**Comparison of band gap, in-plane Young's modulus, density of states near the Fermi level and work function across single layers**

This page collects the band gap, in-plane Young's modulus, density of states near the Fermi level and work function of 6 single layers, as calculated with PBE in CP2K.

```
crystal   band gap (eV)  in-plane Young's modulus (N/m)  DOS within 0.2 eV of the Fermi level (states/eV per atom)  work function (eV)
ReTe2             0.000                               8                                                        0.7               3.739
Ta2SiTe2          0.000                             121                                                        0.3               3.907
TiCl2             0.000                              47                                                        0.8               4.124
TaTe2             0.000                              58                                                        0.7               4.327
Ta2SiS2           0.000                             117                                                        0.3               5.184
Ta2SiSe2          0.000                             118                                                        0.3               4.827
```

There is a general tendency here: where the in-plane Young's modulus is higher, the density of states near the Fermi level is usually lower. One exception is TiCl2 against ReTe2: TiCl2 has the higher in-plane Young's modulus (47 N/m against 8 N/m), yet its density of states near the Fermi level is higher, at 0.8 states/eV per atom compared with 0.7 states/eV per atom. Ta2SiTe2 has the highest in-plane Young's modulus in the table, at 121 N/m, while ReTe2 has the lowest in-plane Young's modulus, at 8 N/m. The 3 crystals that contain silicon have a mean in-plane Young's modulus of 119 N/m, compared with 38 N/m for the rest.